Listed here are 13 crystals that contain magnesium with their Young's modulus, bulk modulus, mean nearest-neighbour distance and Poisson's ratio. The values come from calculations with MACE-MPA-0, run in MACE 0.3.16.

```
crystal         structure  Young's modulus (GPa)  bulk modulus (GPa)  mean nearest-neighbour distance (Å)  Poisson's ratio
Na2Mg2SbP              Cm                  31.60                26.8                                 2.71           0.3036
Mg2Sn        antifluorite                  56.41                43.8                                 2.93           0.2854
Mg3Zn5Se8              Pm                  55.83                51.6                                 2.51           0.3197
LuMgHg2           Heusler                  65.86                58.0                                 3.07           0.3108
Mg2ZnCdAgAu          P3m1                  38.46                59.1                                 2.79           0.3915
Mg3FeS8               R-3                 104.07                69.5                                 2.25           0.2505
MgCd3Cu8            P-4m2                  94.07                88.6                                 2.63           0.3231
SrCaMg2O8             P-1                 103.84               107.9                                 1.75           0.3395
MgBe4Au3               R3                  77.32               130.2                                 2.43           0.4010
Mg2ZnCdO4              C2                 172.57               142.8                                 2.12           0.2986
Mg5ZnO6              Cmmm                 254.32               152.8                                 2.12           0.2227
Mg4Zn3O7             C2/m                 223.27               160.8                                 2.13           0.2677
Mg2ZrHfO6          P4/mmm                 153.04               177.8                                 2.17           0.3565
```

A higher Young's modulus goes, on the whole, with a smaller mean nearest-neighbour distance. Compared with Na2Mg2SbP, LuMgHg2 has a higher Young's modulus, 65.86 GPa against 31.60 GPa. Even so, its mean nearest-neighbour distance of 3.07 Å is larger than that of Na2Mg2SbP, 2.71 Å. Another exception is formed by Mg4Zn3O7 and SrCaMg2O8, since Mg4Zn3O7 combines the higher Young's modulus (223.27 GPa, versus 103.84 GPa for SrCaMg2O8) with a mean nearest-neighbour distance that is larger (2.13 Å, versus 1.75 Å). LuMgHg2 shows the largest mean nearest-neighbour distance in the table (3.07 Å), while SrCaMg2O8 shows the smallest (1.75 Å).